Below are the mean nearest-neighbour distance and minimum direct gap of 8 crystals of space group Pm-3m. They were calculated with SCAN. The program was VASP 6.6.1. Unlike the other columns, the mean atomic mass does not come from the calculations. It is read off the formula.

\begin{tabular}{lrrr}
\hline
crystal & mean atomic mass (u) & mean nearest-neighbour distance (Å) & minimum direct gap (eV) \\
\hline
Mg3ZnO4 & 25.29 & 2.104 & 4.3 \\
Ca4Te3S & 71.90 & 3.115 & 2.1 \\
ScIn3N4 & 55.68 & 2.309 & 1.1 \\
Ca3SbCl3 & 49.76 & 2.968 & 2.2 \\
Na4Br3Cl & 45.89 & 2.908 & 5.2 \\
Sr4Te3S & 95.67 & 3.282 & 2.3 \\
Ca3SiO & 32.86 & 2.542 & 0.2 \\
Ca3PCl3 & 36.79 & 2.834 & 2.2 \\
\hline
\end{tabular}

Among these crystals, the mean nearest-neighbour distance is largest for Sr4Te3S (3.282 Å). It is smallest for Mg3ZnO4 (2.104 Å). In most cases, the crystal with the higher mean atomic mass also has the larger mean nearest-neighbour distance. Compare ScIn3N4 with Na4Br3Cl. The mean atomic mass is higher for ScIn3N4 (55.68 u against 45.89 u). The mean nearest-neighbour distance is smaller for ScIn3N4 (2.309 Å against 2.908 Å). This runs against the tendency.